## Table of distance to the site's neighbours and gap between filled and empty levels: niobium-doped crystals

The table below lists the distance to the site's neighbours and gap between filled and empty levels of 7 niobium-doped crystals, all calculated with r2SCAN+D3(BJ)-ATM in the unnamed code.

\begin{tabular}{lrrrr}
\hline
crystal & crystal structure & defect & mean distance to neighbours (Å) & gap between filled and empty levels (eV) \\
\hline
Hf3TiO8 & P-43m & Nb-doped, cell of 48 atoms & 1.97 & 0.00 \\
CaTa4O11 & P6\_322 & Nb-doped, cell of 32 atoms & 1.99 & 3.86 \\
Ba2ZrSnO6 & Fm-3m & Nb-doped, cell of 40 atoms & 2.05 & 0.00 \\
SiN2 & Pa-3 & Nb-doped, cell of 48 atoms & 2.08 & 0.74 \\
AlN & wurtzite & Nb-doped, cell of 48 atoms & 2.10 & 1.49 \\
ZnS & wurtzite & Nb-doped, cell of 36 atoms & 2.46 & 0.00 \\
AlAs & zinc blende & Nb-doped, cell of 54 atoms & 2.54 & 0.69 \\
\hline
\end{tabular}

The gaps between filled and empty levels and distances to the site's neighbours listed here do not follow each other in any evident way.